Each of the 7 films with (100) faces in this table comes with its surface energy and mean nearest-neighbour distance, as calculated with PET-MAD-S 1.6 in UPET 0.3.1.

| crystal | crystal structure | film | surface energy (J/m²) | mean nearest-neighbour distance (Å) |
|---|---|---|---|---|
| Ca4As2O(100) | I4/mmm | 9.0 Å | 0.96 | 2.5728 |
| InAlN2(100) | Pmn2_1 | 6.6 Å | 1.66 | 1.8911 |
| ZrTa4C5(100) | C2/m | 18.3 Å | 3.63 | 2.1646 |
| TaNbAsP(100) | Imm2 | 5.0 Å | 2.56 | 2.4744 |
| Ag3Pd(100) | Pnnm | 7.5 Å | 1.10 | 2.7965 |
| SnSiO4(100) | I-4 | 8.0 Å | 0.43 | 1.6728 |
| HfSi2(100) | Fddd | 5.0 Å | 2.01 | 2.4759 |

Of all the crystals here, Ag3Pd(100) has the largest mean nearest-neighbour distance (2.7965 Å) and SnSiO4(100) the smallest (1.6728 Å). There is no clear trend linking surface energy and mean nearest-neighbour distance among these crystals.